### Calculated formation energy and maximum atomic spin moment of crystals of four elements

Below are the formation energy and maximum atomic spin moment of 12 crystals of four elements. They were calculated with PBE+U. The program was VASP. The mean atomic mass is fixed by the composition. It was not calculated.

| crystal | structure | formation energy (eV/atom) | mean atomic mass (u) | max. spin moment of an atom (μB) |
|---|---|---|---|---|
| Sr2MnIrO6 | P2_1/c | -2.295 | 51.8 | 4.43 |
| Sr2La2Cr4O11 | Cmmm | -2.909 | 44.1 | 2.87 |
| CrCuSbO4 | Imma | -1.587 | 43.0 | 2.95 |
| RbNiMo2O8 | P-3m1 | -1.857 | 38.7 | 1.72 |
| Mn3CdCo4O12 | Im-3 | -1.484 | 35.2 | 3.94 |
| KCoGe3O8 | C2 | -1.961 | 34.1 | 3.05 |
| MgFeAgF6 | P321 | -2.698 | 33.6 | 4.43 |
| ZnCr2Co2O8 | P2_1 | -1.582 | 31.9 | 2.66 |
| KNiPO4 | Pna2_1 | -2.337 | 27.5 | 1.80 |
| Ca2CrPO6 | Cmc2_1 | -2.958 | 25.9 | 2.89 |
| Na2Li3Fe5O10 | P-1 | -1.881 | 25.3 | 4.28 |
| Li2FeNiF6 | P-1 | -2.743 | 24.2 | 3.77 |

Mn3CdCo4O12 has the highest formation energy in the table, at -1.484 eV/atom. Ca2CrPO6 has the lowest, at -2.958 eV/atom. In this table, the mean atomic mass and the formation energy show no clear relation. 3 crystals in the table contain cobalt. Their mean formation energy is -1.676 eV/atom. The mean for the other crystals is -2.363 eV/atom. Compare KCoGe3O8 with MgFeAgF6. Their mean atomic mass is close, at 34.1 u and 33.6 u. Their formation energy is clearly different, at -1.961 eV/atom and -2.698 eV/atom.